**Computed band gap and effective electron mass of crystals of space group R3**

The table lists the band gap and effective electron mass of 13 crystals of space group R3, calculated with SCAN in VASP 6.6.1. The crystal structures come from an earlier relaxation with PBEsol. The calculations do not produce the mean atomic mass. The formula determines it.

```json
[
  {"crystal": "AlGa2InO6", "mean atomic mass (u)": 38, "band gap (eV)": 3.305, "electron mass (mₑ)": 0.265},
  {"crystal": "Zn2SiSnO6", "mean atomic mass (u)": 37, "band gap (eV)": 2.924, "electron mass (mₑ)": 0.272},
  {"crystal": "MgCdGe2O6", "mean atomic mass (u)": 38, "band gap (eV)": 3.073, "electron mass (mₑ)": 0.273},
  {"crystal": "LuGa2InO6", "mean atomic mass (u)": 53, "band gap (eV)": 3.149, "electron mass (mₑ)": 0.279},
  {"crystal": "ScAlGaInO6", "mean atomic mass (u)": 35, "band gap (eV)": 3.696, "electron mass (mₑ)": 0.356},
  {"crystal": "YAlGaBiO6", "mean atomic mass (u)": 49, "band gap (eV)": 3.247, "electron mass (mₑ)": 0.472},
  {"crystal": "Sc2AlInO6", "mean atomic mass (u)": 33, "band gap (eV)": 4.159, "electron mass (mₑ)": 0.487},
  {"crystal": "ScAlGaInS6", "mean atomic mass (u)": 45, "band gap (eV)": 2.066, "electron mass (mₑ)": 0.551},
  {"crystal": "NaTiSnBiO6", "mean atomic mass (u)": 49, "band gap (eV)": 2.586, "electron mass (mₑ)": 0.735},
  {"crystal": "LiSn2BiO6", "mean atomic mass (u)": 55, "band gap (eV)": 2.417, "electron mass (mₑ)": 0.836},
  {"crystal": "NaLiTaNbO6", "mean atomic mass (u)": 40, "band gap (eV)": 3.614, "electron mass (mₑ)": 1.277},
  {"crystal": "Mg2TiGeO6", "mean atomic mass (u)": 27, "band gap (eV)": 3.710, "electron mass (mₑ)": 1.511},
  {"crystal": "AlFe2BiO6", "mean atomic mass (u)": 44, "band gap (eV)": 1.268, "electron mass (mₑ)": 1.717}
]
```

Sc2AlInO6 has the largest band gap in the table, at 4.159 eV, and AlFe2BiO6 the smallest, at 1.268 eV. In general, where the mean atomic mass is higher, the band gap is smaller.

LuGa2InO6 and AlFe2BiO6 go the other way. LuGa2InO6 has the higher mean atomic mass, 53 u against 44 u, and still its band gap is larger, 3.149 eV against 1.268 eV. For the 4 crystals that contain bismuth, the band gap averages 2.379 eV. The rest average 3.300 eV.